## Calculated mean nearest-neighbour distance, electron affinity and ionisation energy of films with (100) faces that contain nitrogen

We calculate the mean nearest-neighbour distance, electron affinity and ionisation energy of 13 films with (100) faces that contain nitrogen with PBEsol in VASP, and the table below gives the results.

| crystal | crystal structure | film | mean nearest-neighbour distance (Å) | electron affinity (eV) | ionisation energy (eV) |
|---|---|---|---|---|---|
| ZnSiN2(100) | Pna2_1 | 5.2 Å | 1.72 | 3.3 | 5.6 |
| In3As2N(100) | Imm2 | 4.0 Å | 2.25 | 3.7 | 5.3 |
| Y2Sc3N5(100) | C2/m | 14.2 Å | 2.18 | 2.8 | 3.1 |
| CsCNO(100) | Pnma | 11.7 Å | 1.67 | 1.4 | 5.8 |
| YSc4N5(100) | C2/m | 18.6 Å | 2.16 | 3.6 | 3.9 |
| Sc3AlIn2N6(100) | C2/m | 9.5 Å | 2.13 | 3.6 | 4.1 |
| Sc3Ga2N5(100) | C2/m | 9.0 Å | 2.03 | 3.5 | 4.4 |
| Sc3In2N5(100) | – | 9 Å, Sc at the surface | 2.09 | 3.6 | 3.7 |
| Sc5InN6(100) | C2/m | 6.8 Å | 2.21 | 3.1 | 3.8 |
| P3N5(100) | Imm2 | 5.2 Å | 1.57 | 4.7 | 5.7 |
| Si2Ge2PN3O2(100) | – | 10 Å, P at the surface | 1.74 | 3.8 | 5.7 |
| ScInN2(100) | C2/m | 6.9 Å | 2.22 | 2.8 | 4.1 |
| GaInN2(100) | Pmn2_1 | 10.0 Å | 1.96 | 4.7 | 5.5 |

P3N5(100) gives the smallest mean nearest-neighbour distance we find in this table, 1.57 Å, while In3As2N(100) gives the largest mean nearest-neighbour distance, 2.25 Å. Sorting the rows by mean nearest-neighbour distance shows that the ionisation energy mostly drops along the way, so a larger mean nearest-neighbour distance tends to mean a lower ionisation energy. In3As2N(100) and Sc3In2N5(100) go against this tendency: In3As2N(100) has the larger mean nearest-neighbour distance (2.25 Å against 2.09 Å), yet its ionisation energy is higher, 5.3 eV against 3.7 eV.